## Crystals of space group C2 that contain germanium: band gaps

Listed: 10 crystals of space group C2 that contain germanium, with their band gaps from AM05 calculations in VASP. Structures: relaxed with r2SCAN before these calculations. No calculation is needed for the mean atomic mass, which follows from the formula.

| crystal | mean atomic mass (u) | band gap (eV) |
|---|---|---|
| Hf2SiGe3 | 100.49 | 0.0 |
| ZrTiSi3Ge | 49.33 | 0.0 |
| Ta2SiGe3 | 101.31 | 0.0 |
| Zr2SiGe3 | 71.40 | 0.0 |
| Ti2SiGe3 | 56.95 | 0.0 |
| Ge3Sn3N8 | 49.01 | 0.6 |
| Zn2Ge2SbP3 | 61.34 | 0.7 |
| Hf3Ge3N8 | 61.82 | 1.8 |
| Si3Ge3N8 | 29.59 | 3.0 |
| TiSi2GeO8 | 25.39 | 4.4 |

Crystals with a larger band gap mostly have a lower mean atomic mass. An exception: the band gap of Hf3Ge3N8 is larger than that of ZrTiSi3Ge (1.8 eV against 0.0 eV), but its mean atomic mass is higher (61.82 u against 49.33 u).